Crystals of space group P2_1/c that contain selenium compared by band gap and formation energy

Listed are 9 crystals of space group P2_1/c that contain selenium together with their band gap and formation energy. The values were calculated in Quantum ESPRESSO with PBEsol. Unlike the other columns, the mean atomic mass is obtained from the formula alone and not from the calculations.

```
crystal    band gap (eV)  formation energy (eV/atom)  mean atomic mass (u)
ZnCdSe2O6           3.31                     −1.0772                  43.2
CsInSe3             1.32                     −0.7058                  96.9
ZnCdSe4             0.58                     −0.3231                  82.3
PdSeS               0.00                     −0.2868                  72.5
PdPtSe4             0.23                     −0.2661                 102.9
MnTeSe              0.00                     −0.1998                  87.2
GeSnSe4             0.00                     −0.1507                  84.5
LiSe2C              0.45                     −0.0828                  44.2
WSe3                0.00                     −0.0673                 105.2
```

The formation energy and the band gap tend to move in opposite directions: where the formation energy is higher, the band gap is mostly smaller. The tendency does not hold for LiSe2C and PdSeS. With a formation energy of −0.0828 eV/atom, LiSe2C exceeds PdSeS (−0.2868 eV/atom) in this respect, but its band gap of 0.45 eV is larger than that of PdSeS, which is 0.00 eV.